## Mean nearest-neighbour distance, band gap and density of crystals that contain magnesium

This table gives calculated values of mean nearest-neighbour distance, band gap and density for 13 crystals that contain magnesium. The calculations were done with PBE in the unnamed plane-wave code. The mean atomic mass in the table is not a result of the calculations. It follows directly from the chemical formula.

```
crystal      structure  mean nearest-neighbour distance (Å)  mean atomic mass (u)  band gap (eV)  density (g/cm³)
Mg3SeS2           P3m1                                2.491                 36.00          2.639            2.456
SrMgH4          Cmc2_1                                2.011                 19.33          2.743            2.555
Mg2SeS          P4/mmm                                2.685                 39.91          2.135            3.415
Mg4SnO5           R-3m                                2.180                 29.59          0.677            4.518
MgZn3Sb2S       P4/mmm                                2.701                 70.86          0.000            4.759
MgZn3O4             Pm                                1.993                 35.56          1.270            4.804
Ca4MgGe4Pb3      P-43m                                3.042                 91.39          0.000            5.111
MgZn7O8             Pm                                1.995                 38.12          0.982            5.143
MgZnTe2         P4/mmm                                2.935                 86.22          0.000            5.624
MgZnCd4O6         P3m1                                2.102                 52.94          0.151            5.740
MgCoAgSb        Pmn2_1                                2.701                 78.22          0.000            7.439
MgZnCd4PdPt       Fmm2                                2.835                105.10          0.000            9.512
MgAlAu2       P6_3/mmc                                2.723                111.31          0.000           10.065
```

The highest density in this table is that of MgAlAu2, 10.065 g/cm³, while the lowest is that of Mg3SeS2, 2.456 g/cm³. Broadly speaking, where the mean atomic mass is higher, the density is higher as well. Compared with MgZn3O4, Mg2SeS has the higher mean atomic mass (39.91 u against 35.56 u), yet its density of 3.415 g/cm³ is lower than the 4.804 g/cm³ of MgZn3O4. Although the atoms in Mg2SeS are heavier than those in MgZn3O4, Mg2SeS is less dense. This is because each atom has more room, 19.4 Å³ compared with 12.3 Å³, and density is mean atomic mass divided by volume per atom. The mean density is 3.543 g/cm³ for the 3 crystals that contain sulfur, and 6.051 g/cm³ for those that do not. Measured volumes are usually slightly smaller than those from PBE, so its densities tend to be slightly too low.